Calculated band gap, ionisation energy, electron affinity and surface energy for films with (11-20) faces

The table below lists the band gap, ionisation energy, electron affinity and surface energy of 12 films with (11-20) faces, all calculated with PBEsol in the unnamed code.

| crystal | crystal structure | film | band gap (eV) | ionisation energy (eV) | electron affinity (eV) | surface energy (J/m²) |
|---|---|---|---|---|---|---|
| GeSnSeS(11-20) | R3m | 6.0 Å | 0.39 | 4.5 | 4.080 | 0.4 |
| RbSrCO3F(11-20) | P-6m2 | 7.9 Å | 3.62 | 5.3 | 1.690 | 0.5 |
| InCuO2(11-20) | R-3m | 9.9 Å | 0.30 | 4.6 | 4.315 | 1.0 |
| Y3AlN4(11-20) | R-3m | 6.7 Å | 1.13 | 3.0 | 1.922 | 1.9 |
| Zn2BeSe2S(11-20) | P3m1 | 9.5 Å | 2.24 | 5.8 | 3.528 | 0.3 |
| BaHfAs2(11-20) | R-3m | 8.0 Å | 0.16 | 3.4 | 3.264 | 0.8 |
| ZnCdO2(11-20) | P3m1 | 6.8 Å | 0.91 | 5.9 | 4.943 | 0.8 |
| Zn4HgTe2Se3(11-20) | R3m | 4.2 Å | 2.12 | 5.5 | 3.419 | 0.2 |
| Al3InSb3As(11-20) | R3m | 17.3 Å | 0.45 | 4.7 | 4.259 | 0.9 |
| Al2GaSb3(11-20) | P3m1 | 8.7 Å | 0.62 | 4.8 | 4.157 | 0.6 |
| Zn3CdO4(11-20) | P3m1 | 4.9 Å | 1.32 | 5.9 | 4.606 | 0.9 |
| MgCdS2(11-20) | P3m1 | 10.2 Å | 2.35 | 6.3 | 3.898 | 0.5 |

- On the whole, the band gap follows the ionisation energy: where the ionisation energy is higher, the band gap tends to be larger too.
- The tendency does not hold for ZnCdO2(11-20) and RbSrCO3F(11-20). Although the ionisation energy of ZnCdO2(11-20) is higher (5.9 eV against 5.3 eV), its band gap is smaller than that of RbSrCO3F(11-20) (0.91 eV against 3.62 eV).
- The ionisation energy ranges from 3.0 eV for Y3AlN4(11-20) up to 6.3 eV for MgCdS2(11-20).
- For the 3 crystals that contain cadmium, the ionisation energy averages 6.0 eV, whereas the other crystals come to 4.6 eV on average.